# Crystals of space group Immm that contain carbon: calculated volume per atom and lattice parameter b

Here I collect 10 crystals of space group Immm that contain carbon and give their volume per atom and lattice parameter b, each calculated with PET-OMat-S using UPET.

| crystal | volume per atom (Å³) | b (Å) |
|---|---|---|
| HfV2C3 | 10.2 | 4.3700 |
| Sc3CoC4 | 11.1 | 4.3308 |
| Zr2HfCN2 | 12.3 | 4.6123 |
| HfTa2C3 | 11.6 | 4.5276 |
| ZrTa2C3 | 11.7 | 4.5478 |
| HfTa2V2C5 | 10.7 | 4.4184 |
| HfNb2C3 | 11.8 | 4.5480 |
| LiC | 11.7 | 4.8433 |
| Hf2Ta3C5 | 11.7 | 4.5402 |
| Mg3RuC4 | 11.2 | 4.4647 |

I find the largest volume per atom for Zr2HfCN2, 12.3 Å³, and the smallest for HfV2C3, 10.2 Å³. Crystals with a larger lattice parameter b mostly have a larger volume per atom as well.

LiC and HfNb2C3 go against this: with 4.8433 Å against 4.5480 Å, LiC has the larger lattice parameter b, while its volume per atom (11.7 Å³) is smaller than that of HfNb2C3 (11.8 Å³). The series HfV2C3 10.2 Å³, HfNb2C3 11.8 Å³, HfTa2C3 11.6 Å³ differs in a single element, taken from successive rows of one group, yet the volume per atom does not move steadily one way.